## Elastic constant C44, bulk modulus and volume per atom for a set of crystals of space group P6/mmm

The elastic constant C44, bulk modulus and volume per atom in the following table were computed in MACE 0.3.16 with MACE-MPA-0, for 9 crystals of space group P6/mmm.

\begin{tabular}{lrrr}
\hline
crystal & C44 (GPa) & bulk modulus (GPa) & volume per atom (Å³) \\
\hline
YZrCo6B4 & 144.5 & 222.85 & 10.5 \\
CoNiSn2 & 58.3 & 121.38 & 17.1 \\
WO3 & 49.6 & 163.15 & 15.7 \\
FeNiSn2 & 48.5 & 105.14 & 17.7 \\
In2Ni3Sn & 41.3 & 105.03 & 17.5 \\
ThCu2 & 31.3 & 101.28 & 19.7 \\
TiCu2 & 28.7 & 147.25 & 13.6 \\
LuAl5 & 17.1 & 78.83 & 18.9 \\
BaPb5 & 12.0 & 28.92 & 33.9 \\
\hline
\end{tabular}

Of all the crystals here, YZrCo6B4 has the highest elastic constant C44 (144.5 GPa), while BaPb5 has the lowest (12.0 GPa). There is a general tendency for the bulk modulus and the elastic constant C44 to rise together, though not in every case. This does not hold for TiCu2 and FeNiSn2. Although TiCu2 has a higher bulk modulus, 147.25 GPa against 105.14 GPa, its elastic constant C44 of 28.7 GPa is lower than the 48.5 GPa of FeNiSn2.